This entry covers 12 crystals of space group Amm2 that contain boron. Their mean nearest-neighbour distance and lattice parameter c were calculated with LDA, using VASP. The column of mean atomic mass comes from the formula, not from the calculations.

| crystal | mean nearest-neighbour distance (Å) | mean atomic mass (u) | c (Å) |
|---|---|---|---|
| CoCuBC | 1.81 | 36 | 7.192 |
| Rh3OsB8 | 1.91 | 49 | 7.992 |
| Ni2BC | 1.79 | 35 | 6.967 |
| NiCuBC | 1.81 | 36 | 7.162 |
| CrWB2 | 2.01 | 64 | 8.110 |
| CoNiB2 | 1.92 | 35 | 7.159 |
| FeNiB2 | 1.94 | 34 | 7.182 |
| CuRuBC | 1.87 | 47 | 7.433 |
| NbWB2 | 2.10 | 75 | 8.521 |
| HfWB2 | 2.11 | 96 | 8.730 |
| GaB3P2N2 | 1.76 | 24 | 8.764 |
| Ru3OsB8 | 1.92 | 48 | 8.039 |

HfWB2 has the largest mean nearest-neighbour distance in the table, at 2.11 Å. GaB3P2N2 has the smallest, at 1.76 Å. Sorting by mean nearest-neighbour distance roughly sorts by mean atomic mass in the same direction. The match is not exact. FeNiB2 and CuRuBC do not fit the tendency. The mean nearest-neighbour distance is 1.94 Å for FeNiB2 and 1.87 Å for CuRuBC. The mean atomic mass is 34 u for FeNiB2 and 47 u for CuRuBC, so the mean atomic mass of FeNiB2 is lower.